The table lists maximum atomic spin moment and maximum gap near the Fermi level for 20 silver-doped crystals, all computed with r2SCAN in the unnamed code.

| crystal | crystal structure | defect | max. spin moment of an atom (μB) | max. gap near the Fermi level (eV) |
|---|---|---|---|---|
| Cs2MnTe2 | C2/c | Ag-doped, cell of 30 atoms | 4.347 | 2.21 |
| BiFeO3 | R3c | Ag-doped, cell of 30 atoms | 3.880 | 0.57 |
| MgTa2O6 | P4_2/mnm | Ag-doped, cell of 36 atoms | 0.518 | 1.93 |
| ZnSiO3 | R-3 | Ag-doped, cell of 40 atoms | 0.457 | 3.25 |
| TiZnO3 | R-3 | Ag-doped, cell of 40 atoms | 0.447 | 2.41 |
| Mg2GeO4 | spinel | Ag-doped, cell of 56 atoms | 0.443 | 2.33 |
| CaAl2O4 | P2_1/m | Ag-doped, cell of 28 atoms | 0.438 | 3.76 |
| ZrO2 | Pca2_1 | Ag-doped, cell of 24 atoms | 0.432 | 3.01 |
| ZnAl2O4 | spinel | Ag-doped, cell of 56 atoms | 0.390 | 3.79 |
| In2S3 | R-3c | Ag-doped, cell of 40 atoms | 0.377 | 0.44 |
| MgZnO2 | Pmn2_1 | Ag-doped, cell of 32 atoms | 0.319 | 1.62 |
| Zn3CdO4 | Pm | Ag-doped, −1.5% biaxial strain in the (001) plane, cell of 32 atoms | 0.305 | 0.23 |
| Mg3Zn5O8 | Cm | Ag-doped, cell of 32 atoms | 0.294 | 1.36 |
| MgSe | wurtzite | Ag-doped, cell of 48 atoms | 0.283 | 2.75 |
| Si3N4 | P31c | Ag-doped, cell of 56 atoms | 0.266 | 3.90 |
| MgZn5O6 | Cm | Ag-doped, cell of 36 atoms | 0.264 | 1.19 |
| ZnO | zinc blende | Ag-doped, cell of 32 atoms | 0.239 | 0.82 |
| HfPbO3 | R3c | Ag-doped, cell of 30 atoms | 0.185 | 3.11 |
| SnSiO4 | I-4 | Ag-doped, cell of 30 atoms | 0.173 | 1.93 |
| SiO2 | Ibam | Ag-doped, cell of 54 atoms | 0.170 | 4.52 |

Ag-doped Cs2MnTe2 has the largest maximum atomic spin moment (4.347 μB), Ag-doped SiO2 the smallest (0.170 μB). In this set, the maximum atomic spin moment shows no clear trend with the maximum gap near the Fermi level.